The table below lists the band gap, ionisation energy and electron affinity of 7 films that contain boron. All values were calculated with WC in GPAW 26.7.0. The calculations start from structures that were relaxed earlier with PBEsol.

```
crystal         crystal structure                     film  band gap (eV)  ionisation energy (eV)  electron affinity (eV)
BN(110)               zinc blende                   12.7 Å            2.4                    6.57                   4.140
AlBPN(11-20)                  R3m                    9.5 Å            1.0                    5.06                   4.093
B3P2N(110)                      –   10 Å, N at the surface            0.7                    4.91                   4.246
GaBSbAs(11-20)                R3m                    7.7 Å            0.6                    4.88                   4.323
B2CS(11-20)                   R3m                    8.7 Å            0.6                    4.75                   4.195
B3AsP2(110)                     –  10 Å, As at the surface            0.4                    5.21                   4.779
BP(110)                         –   10 Å, P at the surface            0.4                    5.57                   5.149
```

In this table, a larger band gap mostly goes along with a smaller electron affinity. AlBPN(11-20) and BN(110) are one counterexample. The band gap of BN(110) (2.4 eV) is larger than that of AlBPN(11-20) (1.0 eV), but the electron affinity of BN(110) (4.140 eV) is larger than that of AlBPN(11-20) (4.093 eV).